Films that contain phosphorus and their calculated minimum direct gap, electron affinity and ionisation energy

What you see in the table are the minimum direct gap, electron affinity and ionisation energy of 13 films that contain phosphorus, calculated with HSEsol using VASP 6.6.1. The geometry of each crystal comes from an earlier relaxation with PBEsol.

```
crystal              crystal structure                    film  minimum direct gap (eV)  electron affinity (eV)  ionisation energy (eV)
Al2InP3(11-20)                    P3m1                   4.0 Å                      3.0                    3.52                    6.33
Al2InAsP2(11-20)                  P3m1                   4.0 Å                      2.8                    3.52                    6.19
In2PN(100)                           –   8 Å, P at the surface                      1.6                    4.28                    5.88
Al2PN(11-20)                      P3m1                   6.9 Å                      2.4                    3.46                    5.82
In4AsPN2(100)                        –  8 Å, As at the surface                      1.6                    4.18                    5.78
InP(110)                   zinc blende                   6.2 Å                      1.7                    4.54                    5.64
Al4SbAs2P(11-20)                   R3m                   8.1 Å                      1.8                    4.14                    5.63
In2AsP(110)                          –   9 Å, P at the surface                      1.5                    4.01                    5.55
In20As3P15N2(11-20)                  –  10 Å, N at the surface                      1.4                    4.10                    5.49
PaSbP(100)                           –   9 Å, P at the surface                      0.5                    4.12                    4.48
As3P(10-11)                       R-3m                   5.4 Å                      0.5                    3.91                    4.42
Sr2Zn2AsPF2(100)                     –   8 Å, P at the surface                      1.8                    2.21                    4.02
Ca2ZrGeB2P2(100)                     –  8 Å, Zr at the surface                      0.5                    3.05                    3.49
```

Averaged over the 4 crystals that contain aluminium, the minimum direct gap is 2.5 eV. Over the remaining crystals it is 1.2 eV. Roughly speaking, the crystals that have the larger minimum direct gap are also the ones with the higher ionisation energy, though there are exceptions. One pair that breaks the pattern is Sr2Zn2AsPF2(100) and In2AsP(110). The minimum direct gap of Sr2Zn2AsPF2(100) is 1.8 eV and that of In2AsP(110) is 1.5 eV, yet the ionisation energy of Sr2Zn2AsPF2(100), 4.02 eV, is lower than the 5.55 eV of In2AsP(110). Al4SbAs2P(11-20) and In2PN(100) break the pattern too. Al4SbAs2P(11-20) has the larger minimum direct gap of the two (1.8 eV against 1.6 eV), but its ionisation energy of 5.63 eV is lower than the 5.88 eV of In2PN(100).